**Crystals of three elements: volume per atom and formation energy**

Here we list 14 crystals of three elements together with their volume per atom and formation energy. The values are results of HSE06 calculations that we run in the unnamed plane-wave code. The column for mean atomic mass comes from the formula alone.

| crystal | volume per atom (Å³) | formation energy (eV/atom) | mean atomic mass (u) |
|---|---|---|---|
| Pb4Se5S3 (Cm) | 28.39 | 0.0033 | 110.0 |
| Ag7AuSn (Imm2) | 18.26 | -0.0270 | 119.0 |
| BeCu3Te4 (P-43m) | 24.38 | -0.1462 | 88.8 |
| InAuSe2 (R-3m) | 22.14 | -0.2301 | 117.4 |
| TiCu4Pt (F-43m) | 12.83 | -0.2745 | 82.9 |
| Ga3In2P5 (R3m) | 22.48 | -0.4091 | 59.4 |
| ZrHfSi4 (P-1) | 16.37 | -0.6493 | 63.7 |
| Zr3WSi2 (Fmm2) | 17.63 | -0.6538 | 85.6 |
| HfNb5B4 (P4/m) | 12.82 | -0.7091 | 68.6 |
| VMoN2 (P312) | 9.07 | -0.7526 | 43.7 |
| La2MoO2 (I4/mmm) | 23.55 | -1.7563 | 81.2 |
| Ti3NO2 (P-3m1) | 9.53 | -2.2109 | 31.6 |
| ScAuO2 (R-3m) | 13.82 | -2.3336 | 68.5 |
| CaTiO3 (R-3) | 12.06 | -3.2482 | 27.2 |

As a rule, where the volume per atom is larger, the mean atomic mass is higher too. One departure is seen for Ga3In2P5, whose volume per atom of 22.48 Å³ is larger than the 12.83 Å³ of TiCu4Pt, while its mean atomic mass of 59.4 u is lower than the 82.9 u of TiCu4Pt. The tendency also fails for BeCu3Te4 and Ag7AuSn. BeCu3Te4 reaches a larger volume per atom than Ag7AuSn, 24.38 Å³ against 18.26 Å³, and still ends up with a lower mean atomic mass: 88.8 u compared with 119.0 u. The volume per atom ranges from 9.07 Å³ for VMoN2 to 28.39 Å³ for Pb4Se5S3.